Point defects in crystals that contain sulfur: gap between filled and empty levels, maximum shift of a host atom and defect formation energy

The table lists gap between filled and empty levels, maximum shift of a host atom and defect formation energy for 12 point defects in crystals that contain sulfur. All values were calculated with PBEsol in the unnamed code.

| crystal | crystal structure | defect | gap between filled and empty levels (eV) | max. shift of a host atom (Å) | defect formation energy (eV) |
|---|---|---|---|---|---|
| MgZnCd2S4 | Pm | S interstitial, −1.2% biaxial strain in the (001) plane, cell of 33 atoms | 1.61 | 1.138 | 0.9 |
| Zn2SeS | P3m1 | Se-on-S antisite (site 2 of 3), cell of 48 atoms | 1.45 | 0.103 | 0.3 |
| WSeS | – | S-on-W antisite, sheet, cell of 36 atoms | 0.43 | 0.199 | 5.3 |
| Mg2SnS3 | Immm | Sn vacancy, cell of 29 atoms | 0.13 | 0.148 | 0.2 |
| Hf3SnSe2S6 | – | Se-on-S antisite (next to 2 Hf and 1 Sn), sheet, cell of 36 atoms | 0.03 | 0.128 | 0.3 |
| Pb7Te5S2 | R-3m | Pb interstitial, cell of 43 atoms | 0.00 | 1.205 | 2.4 |
| Bi2SO2 | I4/mmm | S vacancy, cell of 24 atoms | 0.00 | 0.062 | 2.7 |
| Sn3Pb3Se5S | P3m1 | Sn-on-Se antisite (site 2 of 5), cell of 36 atoms | 0.00 | 0.075 | 2.2 |
| Zn3Hg2S5 | R3m | Hg vacancy (site 1 of 2), cell of 29 atoms | 0.00 | 0.375 | 1.9 |
| CeSO | P3m1 | S vacancy (site 3 of 3), cell of 35 atoms | 0.00 | 0.176 | 2.0 |
| Ga2Ag2Te3S | C2 | Ga vacancy, cell of 31 atoms | 0.00 | 0.361 | 2.4 |
| Pb7Se2S5 | C2/m | Pb interstitial, cell of 29 atoms | 0.00 | 1.457 | 2.7 |

Across these crystals, maximum shift of a host atom does not follow defect formation energy in any clear way. Of all entries, the Pb interstitial in Pb7Se2S5 shows the largest maximum shift of a host atom (1.457 Å) and the S vacancy in Bi2SO2 the smallest (0.062 Å). Averaged over the 3 crystals that contain lead, the maximum shift of a host atom comes to 0.912 Å. Over the others it comes to 0.299 Å.

Each defect is neutral, and its energy counts atoms exchanged with the pure elements.